Below you find the mean nearest-neighbour distance and surface energy of 8 films that contain nickel. None of these values were measured. They were calculated with MACE-MPA-0 in MACE.

| crystal | crystal structure | film | mean nearest-neighbour distance (Å) | surface energy (J/m²) |
|---|---|---|---|---|
| VNi2(100) | Immm | 7.5 Å | 2.42 | 2.648 |
| NiRuSi2(100) | P2_1 | 9.1 Å | 2.33 | 2.095 |
| Ni2SiGe(010) | Pmc2_1 | 11.3 Å | 2.30 | 1.861 |
| Al3CoNiPt(110) | C2/m | 14.6 Å | 2.46 | 1.520 |
| Co2NiSi6(001) | Immm | 16.8 Å | 2.31 | 1.518 |
| NiPdGe(010) | Amm2 | 5.5 Å | 2.40 | 1.456 |
| NiIrGe2(100) | Pmn2_1 | 7.2 Å | 2.40 | 1.369 |
| TiNiSi4(101) | P4/mmm | 6.3 Å | 2.36 | 1.235 |

We looked for a connection between the surface energy and the mean nearest-neighbour distance. In this table, none is clearly visible. Which crystal has the largest mean nearest-neighbour distance? The answer is Al3CoNiPt(110), with 2.46 Å. The smallest mean nearest-neighbour distance is found for Ni2SiGe(010), with 2.30 Å.